# A table of volume per atom and elastic constant C44 for crystals that contain tellurium

This table gathers 11 crystals that contain tellurium and gives the volume per atom and elastic constant C44 of each, as PBEsol+D3 predicts them in SIESTA.

| crystal | structure | volume per atom (Å³) | C44 (GPa) |
|---|---|---|---|
| InTe | P6_3/mmc | 34.8 | 13 |
| MgCdTe2 | R3m | 33.4 | 10 |
| GaIn3Te4 | P3m1 | 33.0 | 10 |
| In2TeSe | P6_3mc | 31.7 | 11 |
| Mg3Te2S | I-4m2 | 28.8 | 18 |
| Cd5TeSe2S2 | I-4m2 | 26.7 | 19 |
| Zn3Te2Se | P3m1 | 26.1 | 18 |
| As2Te2Se | R-3m | 25.7 | 42 |
| Zn2TeSe | P3m1 | 25.2 | 18 |
| P2Te2Se | R-3m | 23.5 | 30 |
| Zn4TeS3 | P3m1 | 20.6 | 20 |

Similar volumes per atom do not guarantee similar elastic constants C44. Zn3Te2Se has 26.1 Å³ and 18 GPa, while As2Te2Se has 25.7 Å³ and 42 GPa. Where the volume per atom is larger, the elastic constant C44 tends to be lower. With a volume per atom of 34.8 Å³, InTe outranks GaIn3Te4 at 33.0 Å³. Its elastic constant C44, however, comes out higher: 13 GPa for InTe against 10 GPa for GaIn3Te4. Compare Cd5TeSe2S2 with Zn2TeSe and the rule fails again. The volume per atom is larger for Cd5TeSe2S2, 26.7 Å³ rather than 25.2 Å³. The elastic constant C44, however, is higher for Cd5TeSe2S2: 19 GPa, where Zn2TeSe has 18 GPa. Among the crystals, 3 contain indium. Their mean elastic constant C44 is 11 GPa, against 22 GPa for all the others.